The formation energy and Young's modulus shown here for 12 crystals of space group Im-3m were obtained by calculation, with PBEsol as the method and the unnamed code as the program.

| crystal | formation energy (eV/atom) | Young's modulus (GPa) |
|---|---|---|
| Cs4Br3Cl | −1.923 | 24.4 |
| AlNi4Ge3 | −0.257 | 89.7 |
| YSc3Cu4 | −0.237 | 107.3 |
| V7Rh | −0.182 | 130.6 |
| Th4AsP3 | −1.224 | 131.3 |
| Sc4Al3Ru | −0.503 | 148.0 |
| Sc4AlRu3 | −0.502 | 159.2 |
| HfV3Co4 | −0.085 | 176.6 |
| Fe4Co3Ni | 0.012 | 177.3 |
| V3W5 | −0.091 | 287.0 |
| Ta3W5 | −0.103 | 291.7 |
| Nb3W5 | −0.062 | 297.1 |

As a rule, though not a strict one, the crystals with a higher Young's modulus are also those with a higher formation energy. One exception is Th4AsP3 compared with AlNi4Ge3. Although the Young's modulus of Th4AsP3 is higher, at 131.3 GPa against 89.7 GPa, its formation energy of −1.224 eV/atom is lower than the −0.257 eV/atom of AlNi4Ge3.

With one element exchanged for its heavier group partner each time, the formation energy changes without a consistent direction: V3W5 −0.091 eV/atom, Nb3W5 −0.062 eV/atom, Ta3W5 −0.103 eV/atom. The highest formation energy in the table belongs to Fe4Co3Ni, at 0.012 eV/atom, and the lowest to Cs4Br3Cl, at −1.923 eV/atom. A close match in Young's modulus does not guarantee one in formation energy. V7Rh and Th4AsP3, at 130.6 GPa and 131.3 GPa, have formation energies of −0.182 eV/atom and −1.224 eV/atom.